Calculated minimum direct gaps of crystals that contain strontium

These are calculated values, not measured ones: minimum direct gaps for 14 crystals that contain strontium, computed with HSE03 using VASP. These runs start from structures that had already been relaxed with PBEsol. The calculations do not produce the mean atomic mass. It is taken from the formula.

```
crystal               structure  mean atomic mass (u)  minimum direct gap (eV)
SrCaHf2O6                 Fm-3m                  58.1                    5.032
SrTiGaIr                  F-43m                  99.4                    1.394
SrCaTi2O6                  P4mm                  31.9                    3.732
SrF2                   fluorite                  41.9                    8.920
Sr2CaGa3Ge3H3                R3                  53.8                    1.327
RbSr2AsBr2                P-6m2                  82.6                    1.016
SrTiO3                     Imma                  36.7                    3.156
SrTiO3         cubic perovskite                  36.7                    3.460
SrHfO3                   P4/mbm                  62.8                    5.173
SrLi2TaNbO7                Cmmm                  40.6                    2.986
SrTi2SnO6                  P4mm                  39.8                    3.127
Na2Sr2CS                    P-6                  44.2                    0.427
Sr2HfTiO6                  P4/m                  49.8                    4.026
SrHfO3                     Imma                  62.8                    5.477
```

The mean atomic mass does not follow the minimum direct gap in any clear way across these crystals. Split the table into the 4 crystals that contain hafnium and the others: the mean minimum direct gap is 4.927 eV for the first group and 2.954 eV for the second.